The density and volume per atom shown here were calculated for 13 crystals that contain silicon with Quantum ESPRESSO 7.5 at the PBEsol level.

```
crystal	structure	density (g/cm³)	volume per atom (Å³)
La4MnFeCo2Si4	I-42m	6.47	19.18
YScSi2O7	C2	3.77	12.09
Si2C3	R3m	3.16	9.68
Al8Si3C3	C2/m	2.58	15.45
MgSiAs2	P3m1	3.51	23.90
NiIrSi2	Pmn2_1	9.72	13.12
Si3C	C2/m	2.74	14.57
SiGe3	Imm2	4.65	21.96
GaCuSiSe4	Aem2	5.02	22.57
TiWSi2Ge2	F222	8.37	14.32
SiGe3C	R3m	4.83	17.76
Al2SiO5	C2/c	3.95	8.52
HfSiC2	Pmc2_1	7.65	12.51
```

At 23.90 Å³, the volume per atom of MgSiAs2 is the largest in the table. At 8.52 Å³, that of Al2SiO5 is the smallest. Across these crystals, the density varies without a clear dependence on the volume per atom. Density equals mean atomic mass over volume per atom. In units of u and Å³, the factor 1.6605 converts the ratio to g/cm³. Si3C and TiWSi2Ge2 have nearly the same volume per atom (14.57 Å³ and 14.32 Å³) but clearly different densities (2.74 g/cm³ and 8.37 g/cm³).